Calculated values of the outward shift of the neighbours, maximum shift of a host atom and defect formation energy are presented for 7 point defects in crystals that contain niobium. The calculations were carried out with the unnamed plane-wave code at the PBEsol level.

| crystal | crystal structure | defect | mean outward shift of neighbours (Å) | max. shift of a host atom (Å) | defect formation energy (eV) |
|---|---|---|---|---|---|
| Nb2W2AsP3 | Fmm2 | W-on-Nb antisite, cell of 24 atoms | −0.03 | 0.04 | 1.382 |
| Nb3Ru | P4/mmm | Nb vacancy (next to 4 Nb and 4 Ru), cell of 31 atoms | −0.01 | 0.06 | 3.424 |
| Nb4CN2 | I-4m2 | Nb vacancy (5-fold site), cell of 34 atoms | 0.01 | 0.07 | 3.416 |
| Nb6BC3 | Amm2 | C vacancy (next to 1 B), cell of 29 atoms | 0.04 | 0.08 | 1.209 |
| TiTaNb2N4 | P3m1 | Ti vacancy, +1.5% biaxial strain in the (0001) plane, cell of 31 atoms | 0.07 | 0.08 | 3.247 |
| Hf2Ti2NbN5 | R3m | Ti vacancy (site 2 of 2), cell of 39 atoms | 0.06 | 0.12 | 3.116 |
| TaNb3PN3 | Pm | P-on-N antisite (site 1 of 3), cell of 32 atoms | 0.11 | 0.13 | 1.169 |

A larger maximum shift of a host atom is, for the most part, accompanied by a larger outward shift of the neighbours. Comparing the Ti vacancy in Hf2Ti2NbN5 with the Ti vacancy in TiTaNb2N4 illustrates a departure from the trend. With a maximum shift of a host atom of 0.12 Å against 0.08 Å, the Ti vacancy in Hf2Ti2NbN5 might be expected to follow the pattern, yet its outward shift of the neighbours of 0.06 Å is smaller than the 0.07 Å found for the Ti vacancy in TiTaNb2N4.

The defects are neutral throughout, and the reported energies assume exchange of atoms with the pure elements.